Electron affinity and minimum direct gap of films with (010) faces

For 10 films with (010) faces, the electron affinity and minimum direct gap were calculated with WC, using SIESTA, and the results are collected in the following table. Relaxation of the crystal structures was carried out in advance with PBEsol.

| crystal | crystal structure | film | electron affinity (eV) | minimum direct gap (eV) |
|---|---|---|---|---|
| LaYO3(010) | – | 8 Å, La at the surface | 0.674 | 3.687 |
| Sc3Al2N5(010) | Immm | 4.4 Å | 2.562 | 1.139 |
| Si4GeSn(010) | Cm | 4.0 Å, H-capped | 2.972 | 2.009 |
| ZnCd3Se3S(010) | Cm | 6.2 Å | 3.828 | 2.123 |
| ZnHg3Te2Se2(010) | Cm | 8.7 Å | 4.044 | 1.090 |
| AlIn2As3(010) | Imm2 | 18.9 Å | 4.067 | 0.846 |
| Al3Ga2InAs6(010) | Cm | 12.2 Å | 4.152 | 1.307 |
| TiPdSi2(010) | Pmc2_1 | 4.8 Å | 4.449 | 0.217 |
| In3SbAsP(010) | Cm | 6.5 Å | 4.452 | 0.786 |
| CdSbS2Br(010) | C2/m | 5.9 Å | 4.738 | 1.015 |

Crystals with a larger electron affinity tend, on the whole, to have a smaller minimum direct gap. ZnCd3Se3S(010) departs from this tendency. Its electron affinity is larger than that of Sc3Al2N5(010) (3.828 eV against 2.562 eV), yet its minimum direct gap is larger (2.123 eV against 1.139 eV).